Below are 11 crystals of space group I-42m. The electronic permittivity, band gap and minimum optical phonon frequency in the table come from r2SCAN calculations run in the unnamed plane-wave code.

| crystal | electronic relative permittivity | band gap (eV) | min. optical phonon at Γ (cm⁻¹) |
|---|---|---|---|
| AlGaCu2S4 | 6.59 | 1.3 | 92 |
| Be2AlCuS4 | 5.50 | 2.6 | 127 |
| BaNa2SiSe4 | 4.49 | 2.7 | 63 |
| LiMg2InS4 | 4.16 | 3.3 | 108 |
| NaMg2AlTe4 | 5.01 | 2.9 | 47 |
| MgCd3S4 | 4.94 | 2.1 | 61 |
| Mg2GaAuS4 | 5.47 | 1.9 | -33 |
| ScGaCu2S4 | 7.37 | 1.3 | 75 |
| LiMg2GaS4 | 4.09 | 3.9 | 126 |
| K3TaO8 | 2.60 | 3.9 | 43 |
| ZrHf3O8 | 4.82 | 5.0 | 55 |

Of all entries, Be2AlCuS4 has the highest minimum optical phonon frequency (127 cm⁻¹), while the minimum optical phonon frequency of Mg2GaAuS4 is lowest (-33 cm⁻¹). There is no clear trend between the electronic permittivity and the minimum optical phonon frequency here. The 3 crystals that contain copper have a mean minimum optical phonon frequency of 98 cm⁻¹, against 59 cm⁻¹ for the rest.

Negative entries in this table are imaginary frequencies written with a minus sign. Their presence shows that the structure is not stable as given.